Crystals of space group P4/mmm, refractive index, birefringence, bulk modulus and longitudinal speed of sound

The data set covers 9 crystals of space group P4/mmm. For each of them the table gives the refractive index, birefringence, bulk modulus and longitudinal speed of sound, calculated with PBEsol in VASP.

```
crystal    long-wavelength refractive index  birefringence, extraordinary less ordinary index  bulk modulus (GPa)  longitudinal speed of sound (km/s)
K2HF                                    1.6                                             -0.01                  23                                 4.6
Li2ClF                                  1.6                                             -0.04                  45                                 6.1
K2HBr                                   1.6                                              0.00                  15                                 3.6
RbKIBr                                  1.7                                              0.00                  13                                 2.6
CaHgF4                                  1.7                                             -0.02                  94                                 4.5
Li6BrClO2                               1.9                                              0.00                  55                                 6.4
SnPbF4                                  1.9                                              0.00                  78                                 4.0
SrCaSn2O6                               2.1                                              0.00                 159                                 6.9
BaSrHf2O6                               2.1                                              0.00                 174                                 6.3
```

Crystals with a higher bulk modulus mostly have a higher longitudinal speed of sound as well. Compare CaHgF4 with Li2ClF. With 94 GPa against 45 GPa, CaHgF4 has a higher bulk modulus, yet its longitudinal speed of sound of 4.5 km/s is lower than the 6.1 km/s of Li2ClF. SnPbF4 and K2HF also go against the tendency. SnPbF4 has the higher bulk modulus (78 GPa against 23 GPa), yet its longitudinal speed of sound of 4.0 km/s is lower than that of K2HF, which is 4.6 km/s. I split the table into the 3 crystals that contain oxygen and the others. The mean longitudinal speed of sound is 6.5 km/s for the first group and 4.2 km/s for the second.

Calculations of this kind do not show whether all of these crystals can be made, and some of them exist only on paper.